In this exercise we look at 8 crystals with the zinc-blende structure. For each one, the lattice parameter a, elastic constant C12 and Young's modulus were calculated with PET-OMAD-S+D3(BJ), using UPET.

| crystal | a (Å) | C12 (GPa) | Young's modulus (GPa) |
|---|---|---|---|
| InAs | 6.0290 | 47.8 | 66 |
| AlSb | 6.0874 | 43.0 | 77 |
| BP | 4.4852 | 94.6 | 322 |
| InSb | 6.4372 | 28.2 | 52 |
| CuCl | 5.2282 | 67.5 | 20 |
| CdSe | 6.0189 | 51.4 | 38 |
| CdS | 5.7717 | 59.4 | 43 |
| GaP | 5.3874 | 64.0 | 116 |

Reading down the elastic constant C12 column, BP has the highest value at 94.6 GPa, and InSb has the lowest at 28.2 GPa. The ranking by lattice parameter a is the exact reverse of the ranking by elastic constant C12, with no exceptions.